Table of mean nearest-neighbour distance, longitudinal speed of sound, formation energy and maximum zone-centre phonon frequency without LO shift for crystals that contain germanium

All values in the table come from SevenNet-0 calculations in SevenNet, and they cover the mean nearest-neighbour distance, longitudinal speed of sound, formation energy and maximum zone-centre phonon frequency without LO shift of 9 crystals that contain germanium.

| crystal | mean nearest-neighbour distance (Å) | longitudinal speed of sound (km/s) | formation energy (eV/atom) | max. phonon at Γ, no LO shift (cm⁻¹) |
|---|---|---|---|---|
| CaMgGe (half-Heusler) | 2.94 | 4.915 | -0.48 | 208.5 |
| Li2ZnGe (Cmcm) | 2.57 | 3.961 | -0.30 | 340.5 |
| Ni3PtGe4 (Pmc2_1) | 2.40 | 4.271 | -0.35 | 239.5 |
| CoRuSiGe (Pmn2_1) | 2.38 | 5.237 | -0.42 | 340.4 |
| Co3IrSi3Ge (Pm) | 2.33 | 5.634 | -0.52 | 410.5 |
| HfSiGe2O8 (Pmmm) | 1.89 | 7.508 | -2.25 | 899.5 |
| MgGe2O5 (Cmcm) | 1.88 | 7.387 | -1.93 | 821.5 |
| Ge2OF5 (C2/m) | 1.85 | 4.665 | -2.14 | 744.6 |
| Hf2SiGeO8 (I-4m2) | 1.77 | 6.769 | -2.92 | 936.7 |

On the whole, the longitudinal speed of sound falls as the formation energy rises in this table. CoRuSiGe doesn't follow this. Its formation energy is higher than that of Ge2OF5 (-0.42 eV/atom against -2.14 eV/atom), yet its longitudinal speed of sound, 5.237 km/s, is higher than the 4.665 km/s of Ge2OF5. Taking the 4 crystals that contain oxygen, the mean longitudinal speed of sound is 6.582 km/s, against 4.804 km/s for the rest. Of all the crystals here, HfSiGe2O8 has the highest longitudinal speed of sound (7.508 km/s) and Li2ZnGe the lowest (3.961 km/s).